Calculated maximum atomic spin moment and gap between filled and empty levels for point defects in crystals that contain aluminium

Below are calculated maximum atomic spin moment and gap between filled and empty levels for 8 point defects in crystals that contain aluminium. Method: r2SCAN+rVV10, program: VASP. All structures come from an earlier relaxation with PBE.

```
crystal	crystal structure	defect	max. spin moment of an atom (μB)	gap between filled and empty levels (eV)
AlInO3	Imma	16.7% N	0.58	1.4
YAl2InN4	P-42m	Y vacancy, cell of 31 atoms	0.48	0.4
AlInCu2O4	C2/m	25% Pd	0.47	0.2
Al2O3	Pnnm	8.33% P	0.36	1.3
Al3GaO6	R-3	Ga vacancy, cell of 39 atoms	0.31	0.0
AlN	wurtzite	Pb-doped, −1.5% biaxial strain in the (0001) plane, cell of 36 atoms	0.22	0.4
NaAlO2	R-3m	Na-on-Al antisite, +1.2% biaxial strain in the (0001) plane, cell of 28 atoms	0.21	0.0
Al4GaInN6	Cm	N vacancy (site 5 of 6), cell of 35 atoms	0.08	0.0
```

Of all the crystals here, the N vacancy in Al4GaInN6 has the smallest maximum atomic spin moment, 0.08 μB, and AlInO3 with 16.7% N the largest, 0.58 μB. On the whole, gap between filled and empty levels goes up with maximum atomic spin moment: where the maximum atomic spin moment is larger, the gap between filled and empty levels tends to be larger too. The Y vacancy in YAl2InN4 and Al2O3 with 8.33% P go against this. The Y vacancy in YAl2InN4 has the larger maximum atomic spin moment of the two (0.48 μB against 0.36 μB), yet its gap between filled and empty levels is smaller: 0.4 eV against 1.3 eV.